Distance to the site's neighbours and change in volume per atom for a set of cadmium-doped crystals

The table lists the distance to the site's neighbours and change in volume per atom of 13 cadmium-doped crystals. All values were calculated with PBE in VASP 6.6.1.

<table>
<tr><th>crystal</th><th>crystal structure</th><th>defect</th><th>mean distance to neighbours (Å)</th><th>change in volume (%)</th></tr>
<tr><td>RuBiO3</td><td>R3c</td><td>Cd-doped, cell of 30 atoms</td><td>2.513</td><td>-0.409</td></tr>
<tr><td>AlInSbAs</td><td>Pmm2</td><td>Cd-doped, cell of 32 atoms</td><td>2.747</td><td>-0.349</td></tr>
<tr><td>InF3</td><td>R-3c</td><td>Cd-doped, cell of 32 atoms</td><td>2.184</td><td>0.045</td></tr>
<tr><td>LuF3</td><td>P-3m1</td><td>Cd-doped, +1.2% biaxial strain in the (0001) plane, cell of 36 atoms</td><td>2.354</td><td>0.314</td></tr>
<tr><td>Sc5In3N8</td><td>Cm</td><td>Cd-doped, cell of 32 atoms</td><td>2.400</td><td>0.406</td></tr>
<tr><td>NaMo3S3</td><td>P6_3/m</td><td>Cd-doped, cell of 28 atoms</td><td>3.368</td><td>0.566</td></tr>
<tr><td>AlAs</td><td>zinc blende</td><td>Cd-doped, cell of 54 atoms</td><td>2.623</td><td>0.766</td></tr>
<tr><td>AlGa2InSb4</td><td>Pmm2</td><td>Cd-doped, cell of 32 atoms</td><td>2.799</td><td>0.811</td></tr>
<tr><td>Al3Ga2SbAs4</td><td>R3m</td><td>Cd-doped, cell of 30 atoms</td><td>2.638</td><td>1.042</td></tr>
<tr><td>Al3Pt2</td><td>P-3m1</td><td>Cd-doped, cell of 30 atoms</td><td>2.728</td><td>1.687</td></tr>
<tr><td>Mg2Zn3O5</td><td>R3m</td><td>Cd-doped, cell of 30 atoms</td><td>2.199</td><td>2.242</td></tr>
<tr><td>CuAgS</td><td>Cmcm</td><td>Cd-doped, cell of 24 atoms</td><td>2.499</td><td>5.000</td></tr>
<tr><td>LaYAlGaO6</td><td>R3</td><td>Cd-doped, cell of 40 atoms</td><td>2.199</td><td>5.071</td></tr>
</table>

Across these crystals, the distance to the site's neighbours and the change in volume per atom varied without any clear relation to each other.